# Crystals of space group P-3m1: minimum direct gap and effective electron mass

Calculations with SCAN in GPAW 26.7.0 were carried out for 9 crystals of space group P-3m1. The table gives the resulting minimum direct gap and effective electron mass. The geometries were not relaxed in these calculations but taken from an earlier relaxation with PBE.

| crystal | minimum direct gap (eV) | electron mass (mₑ) |
|---|---|---|
| SrMg2Bi2 | 0.67 | 0.046 |
| SrMg2P2 | 2.68 | 0.403 |
| Rb2HfF6 | 7.86 | 0.575 |
| Rb2ZrF6 | 7.52 | 3.520 |
| SrMg2As2 | 2.09 | 0.375 |
| Rb2GeF6 | 6.51 | 0.660 |
| Rb2SnF6 | 5.99 | 0.695 |
| Cs2GaAgCl6 | 2.67 | 0.786 |
| SrMg2Sb2 | 1.96 | 0.312 |

The minimum direct gap ranges from 0.67 eV for SrMg2Bi2 to 7.86 eV for Rb2HfF6. Crystals with a larger minimum direct gap tend to have a larger effective electron mass as well. Rb2HfF6 and Cs2GaAgCl6 run against this tendency. Rb2HfF6 has the larger minimum direct gap of the two (7.86 eV against 2.67 eV), yet its effective electron mass is smaller (0.575 mₑ against 0.786 mₑ). In the series SrMg2P2 2.68 eV, SrMg2As2 2.09 eV, SrMg2Sb2 1.96 eV, SrMg2Bi2 0.67 eV, only one element changes, moving down its group, and the minimum direct gap falls at each step.